Below, 12 point defects in crystals that contain silicon are compared by their maximum atomic spin moment and maximum gap near the Fermi level. Every entry is a calculated result, obtained with r2SCAN+D3(BJ) in the unnamed code. The crystal structures had been relaxed with r2SCAN before these calculations.

```
crystal	crystal structure	defect	max. spin moment of an atom (μB)	max. gap near the Fermi level (eV)
YScSi2O7	C2	Si vacancy, cell of 32 atoms	1.016	3.4
ZrHfSi2O8	I-4m2	Si vacancy (site 2 of 2), cell of 35 atoms	0.830	3.6
SiGeO4	C2	F interstitial, cell of 37 atoms	0.476	3.9
Hf3SiO8	Immm	Nb-doped, cell of 48 atoms	0.459	2.6
ZnSiO3	Imm2	P-doped, cell of 50 atoms	0.292	1.1
YScSiO5	C2	F-doped, cell of 32 atoms	0.271	4.7
BeSiN2	Pna2_1	In-doped, cell of 32 atoms	0.232	5.3
Si3GeO8	C2	Ga-doped, cell of 48 atoms	0.164	5.2
La2Si2O7	P2_1/m	Cl-doped, cell of 44 atoms	0.116	4.6
TiSiC2	Cm	As-doped, cell of 40 atoms	0.110	0.5
Ge2SiN4	Cc	N vacancy (site 2 of 4), cell of 27 atoms	0.096	0.8
K6Si2O7	P2_1/c	K vacancy (site 1 of 3), cell of 29 atoms	0.093	4.3
```

The maximum gap near the Fermi level ranges from 0.5 eV for As-doped TiSiC2 to 5.3 eV for In-doped BeSiN2. The maximum atomic spin moment and the maximum gap near the Fermi level appear to vary independently of each other within this set. The 9 crystals that contain oxygen have a mean maximum gap near the Fermi level of 3.7 eV. For the others, the mean is 2.2 eV.